# Calculated ionisation energy, electron affinity and band gap of sheets that contain selenium

Calculated values (LDA, SIESTA 5.4.2) of the ionisation energy, electron affinity and band gap are tabulated for 16 sheets that contain selenium. Prior to these calculations, all structures had been relaxed with PBE+D3(BJ).

\begin{tabular}{lrrrr}
\hline
crystal & form & ionisation energy (eV) & electron affinity (eV) & band gap (eV) \\
\hline
HfSn2Se6 & single layer & 6.08 & 5.86 & 0.2 \\
ZrHf2Se6 & 4 layers & 5.69 & 5.44 & 0.2 \\
HfSe2 & turned 180°, Se over a hollow & 6.37 & 5.93 & 0.4 \\
Pt4SnSe10 & 2 layers & 5.29 & 4.99 & 0.3 \\
WSe2 & 3 layers & 5.26 & 4.17 & 1.1 \\
GeSn2Se6 & 3 layers & 6.09 & 5.78 & 0.3 \\
GaSe & single layer & 5.95 & 3.96 & 2.0 \\
WMoSe4 & 3 layers & 5.30 & 4.31 & 1.0 \\
AlAuSe2 & 4 layers & 4.94 & 4.53 & 0.4 \\
NbSeSBr2 & 2 layers & 5.23 & 3.92 & 1.3 \\
PtSnSe2S2 & 2 layers & 5.51 & 5.05 & 0.5 \\
MoSe2 & 2 layers & 5.41 & 4.30 & 1.1 \\
ZrSe2 & 3 layers & 5.80 & 5.59 & 0.2 \\
GeSn3Se7S & 2 layers & 6.06 & 5.76 & 0.3 \\
Bi3SbTe3Se3 & single layer & 5.48 & 4.96 & 0.5 \\
WMo2Se6 & single layer & 5.59 & 4.00 & 1.6 \\
\hline
\end{tabular}

The largest electron affinity in the table is found for HfSe2 (5.93 eV), the smallest for NbSeSBr2 (3.92 eV). A larger electron affinity tends to go with a smaller band gap, though not in every case. Against the tendency, the band gap of HfSe2 is larger than that of ZrHf2Se6 (0.4 eV against 0.2 eV), although HfSe2 has the larger electron affinity (5.93 eV against 5.44 eV). A mean electron affinity of 5.74 eV is found for the 3 crystals that contain hafnium, against 4.72 eV for the rest.